# Table of mean nearest-neighbour distance, net spin moment per atom and maximum zone-centre phonon frequency without LO shift: crystals of two elements

Calculated values of mean nearest-neighbour distance, net spin moment per atom and maximum zone-centre phonon frequency without LO shift follow for 6 crystals of two elements. Method: optB86b-vdW. Program: VASP.

| crystal | structure | mean nearest-neighbour distance (Å) | net moment per atom (μB) | max. phonon at Γ, no LO shift (cm⁻¹) |
|---|---|---|---|---|
| FePd | CsCl type | 2.615 | 1.7 | 176 |
| FeNi | CsCl type | 2.445 | 1.7 | 207 |
| FeCo | CsCl type | 2.438 | 2.2 | 240 |
| MnZn | CsCl type | 2.564 | 1.4 | 245 |
| ZnFe | CsCl type | 2.510 | 1.0 | 265 |
| CrN | rock salt | 2.057 | 1.1 | 290 |

As a rule, though with exceptions, a crystal with a larger net spin moment per atom here has a lower maximum zone-centre phonon frequency without LO shift. Not every pair follows the tendency. FeCo has a larger net spin moment per atom than FePd (2.2 μB and 1.7 μB), but its maximum zone-centre phonon frequency without LO shift is higher (240 cm⁻¹ and 176 cm⁻¹). The smallest net spin moment per atom is that of ZnFe, 1.0 μB. The largest is that of FeCo, 2.2 μB.